## Calculated mean nearest-neighbour distance, formation energy and density of states near the Fermi level for crystals of three elements

The table gives calculated values of the mean nearest-neighbour distance, formation energy and density of states near the Fermi level for 11 crystals of three elements. The calculations were done in the unnamed code with PBE. The mean atomic mass does not come from the calculations, since it is fixed by the chemical formula.

| crystal | structure | mean nearest-neighbour distance (Å) | mean atomic mass (u) | formation energy (eV/atom) | DOS within 0.2 eV of the Fermi level (states/eV per atom) |
|---|---|---|---|---|---|
| In2Ni3Sb2 | Cm | 2.597 | 92.75 | -0.181 | 0.46 |
| CrFeAs | P-62m | 2.391 | 60.92 | -0.086 | 0.92 |
| Nb2SiC | R-3m | 2.332 | 56.48 | -0.451 | 0.68 |
| SrCu4As2 | R-3m | 2.562 | 70.24 | -0.346 | 0.22 |
| HfNbN2 | C2/m | 2.231 | 74.85 | -1.351 | 0.34 |
| MnInNi2 | Heusler | 2.624 | 71.79 | -0.087 | 0.70 |
| Ag6SnBi | Pmm2 | 2.974 | 121.86 | 0.012 | 0.26 |
| ZnSnO2 | P-6m2 | 2.232 | 54.02 | -0.876 | 0.19 |
| Ti2CrB2 | P4/mbm | 2.124 | 33.87 | -0.664 | 0.57 |
| GaFe3C | Pm-3m | 2.036 | 49.85 | -0.093 | 0.83 |
| ZrTi3Si4 | Pm | 2.518 | 43.40 | -0.795 | 0.31 |

Among these crystals, the mean nearest-neighbour distance is largest for Ag6SnBi (2.974 Å) and smallest for GaFe3C (2.036 Å). On the whole, the mean nearest-neighbour distance tends to be larger where the mean atomic mass is higher. HfNbN2 departs from this tendency: its mean atomic mass is higher than that of ZrTi3Si4 (74.85 u against 43.40 u), yet its mean nearest-neighbour distance is smaller (2.231 Å against 2.518 Å).